# Crystals of two elements: mean nearest-neighbour distance, density and density of states near the Fermi level

For 17 crystals of two elements the table gives mean nearest-neighbour distance, density and density of states near the Fermi level. The numbers were calculated with PW91, run in SIESTA. No calculation is needed for the mean atomic mass, since the formula fixes it.

```
crystal               mean nearest-neighbour distance (Å)  density (g/cm³)  mean atomic mass (u)  DOS within 0.2 eV of the Fermi level (states/eV per atom)
WN (wurtzite)                                       2.006            13.75                 98.92                                                      0.695
WP (WC type)                                        2.477            12.03                107.41                                                      0.399
YPt (Pnma)                                          2.885            10.61                141.99                                                      0.595
ZrRu3 (Cu3Au type)                                  2.803            10.52                 98.61                                                      1.132
Ga2Pt (antifluorite)                                2.613            10.12                111.51                                                      0.440
Al3Pt2 (P-3m1)                                      2.542             9.50                 94.22                                                      0.177
Cr7W (P2/m)                                         2.457             9.28                 68.48                                                      0.727
MoN (NiAs type)                                     2.182             9.02                 54.98                                                      0.493
PdSi (P2_13)                                        2.594             7.57                 67.25                                                      0.321
ZrNi (Cmcm)                                         2.649             7.44                 74.96                                                      0.711
Zr2Ni (I4/mcm)                                      2.710             7.27                 80.38                                                      1.086
TiZn3 (Cu3Au type)                                  2.761             6.81                 61.00                                                      0.793
LiAg (NiAs type)                                    2.787             5.74                 57.41                                                      0.308
CaIn (CsCl type)                                    3.360             4.40                 77.45                                                      0.491
BaSi2 (CdI2 type)                                   2.755             4.12                 64.50                                                      0.294
Sc2V (P-6m2)                                        2.857             3.87                 46.95                                                      1.071
LiMg (CsCl type)                                    2.975             1.28                 15.62                                                      0.411
```

WN has the highest density in the table, 13.75 g/cm³, while LiMg has the lowest, 1.28 g/cm³. As the density goes up, the mean atomic mass mostly goes up with it. The trend fails for MoN and CaIn. MoN leads in density, 9.02 g/cm³ to 4.40 g/cm³, and yet its mean atomic mass of 54.98 u is lower than the 77.45 u of CaIn. Why is CaIn less dense than MoN when its atoms are heavier? Density is mean atomic mass over volume per atom. The volume per atom of CaIn is 29.21 Å³, against 10.12 Å³ for MoN, and that more than cancels the extra mass. The same thing happens with Cr7W and Zr2Ni. Cr7W has the higher density of the two, 9.28 g/cm³ compared with 7.27 g/cm³, and still its mean atomic mass of 68.48 u is lower than that of Zr2Ni, which is 80.38 u. Take the ratio that defines density, mean atomic mass over volume per atom. Zr2Ni has the heavier atoms, but its volume per atom is 18.36 Å³, against 12.25 Å³ for Cr7W. That is why Zr2Ni comes out as the less dense crystal. The mean density is 11.69 g/cm³ for the 3 crystals that contain tungsten and 7.02 g/cm³ for all the others.